## Table of ionisation energy and electron affinity for films with (010) faces

This entry collects ionisation energy and electron affinity for 10 films with (010) faces. The values come from PBEsol calculations carried out in VASP 6.6.1.

```
crystal          crystal structure                     film  ionisation energy (eV)  electron affinity (eV)
ZrHfO4(010)                 P2_1/m                    5.2 Å                    5.41                    2.41
AlGa2As3(010)                   Cm                    6.0 Å                    5.09                    4.90
TiO2(010)                     Pbcn                    5.5 Å                    7.40                    4.64
Al3AsP2(010)                  Imm2                    5.9 Å                    5.36                    5.23
BaGa2As2(010)               P2_1/c                   14.8 Å                    3.54                    2.69
Y2Sc3N5(010)                  Immm                    9.3 Å                    3.33                    3.27
Cd2SnO4(010)                     –  10 Å, Cd at the surface                    5.94                    5.27
HfPt2TeSe5(010)                 Cm                    7.5 Å                    5.28                    5.21
CaF2(010)                     Pnma                    7.1 Å                    7.89                    1.22
Al2B2PN3(010)                   Cm                    4.0 Å                    5.04                    4.47
```

Knowing the electron affinity of a crystal in this set gives little indication of its ionisation energy. The ionisation energy is highest for CaF2(010), at 7.89 eV, and lowest for Y2Sc3N5(010), at 3.33 eV.